All values in the table come from PBE+D3(BJ) calculations in the unnamed plane-wave code, and they cover the Young's modulus, elastic constant C33, band gap and elastic constant C13 of 8 crystals of space group R3m.

```
crystal    Young's modulus (GPa)  C33 (GPa)  band gap (eV)  C13 (GPa)
TiGePTe2                      52         58            0.0       25.6
ZrTiTe2N                      63         73            0.0       23.1
ReSeS                         71         63            0.0       38.0
GaInSe2                       43         35            0.3       11.9
AlSbTeSe2                     46         45            0.3       20.3
GaSe                          48         35            0.8       11.1
BiSbSeS2                      62         43            0.3       22.9
La4Te3S3                      34         35            0.9       20.5
```

Where the elastic constant C33 is higher, the band gap tends to be smaller.

Compared with measurements, band gaps from PBE+D3(BJ) are usually on the small side.